Computed surface energy and mean nearest-neighbour distance for films that contain oxygen

The table below lists the surface energy and mean nearest-neighbour distance of 11 films that contain oxygen, all calculated with MACE-MPA-0+D3(BJ) in MACE.

```
crystal,crystal structure,film,surface energy (J/m²),mean nearest-neighbour distance (Å)
MgZnO2(11-20),R-3m,6.1 Å,2.14,2.03
HfO2(010),Pca2_1,10.0 Å,2.04,2.06
HfSO(001),P2_13,11.3 Å,1.81,2.18
TiO2(100),Pbcn,4.5 Å,1.41,1.80
LaTaO4(010),C2/c,11.4 Å,1.35,1.97
LaGaO3(11-20),R-3c,8.3 Å,1.35,2.03
HfTiO4(010),P2_12_12,5.1 Å,1.27,1.88
ScInO3(100),C2/m,11.5 Å,1.20,2.07
TiGe2O6(001),C2,17.6 Å,0.73,1.76
SiO2(110),C222_1,4.3 Å,0.69,1.63
SnSiO4(110),C222_1,15.3 Å,0.57,1.70
```

There is a general tendency for the surface energy to be higher in crystals whose mean nearest-neighbour distance is larger. The tendency does not hold for every pair. ScInO3(100) has the larger mean nearest-neighbour distance (2.07 Å against 1.80 Å for TiO2(100)), yet its surface energy of 1.20 J/m² is lower than that of TiO2(100), at 1.41 J/m². HfO2(010) and ScInO3(100) have nearly the same mean nearest-neighbour distance, 2.06 Å and 2.07 Å, but clearly different values of the surface energy, 2.04 J/m² and 1.20 J/m². The 3 crystals that contain hafnium have a mean surface energy of 1.71 J/m², while the remaining ones average 1.18 J/m². At one end of the range stands MgZnO2(11-20), whose surface energy of 2.14 J/m² is the highest in the table, and at the other end SnSiO4(110), with 0.57 J/m².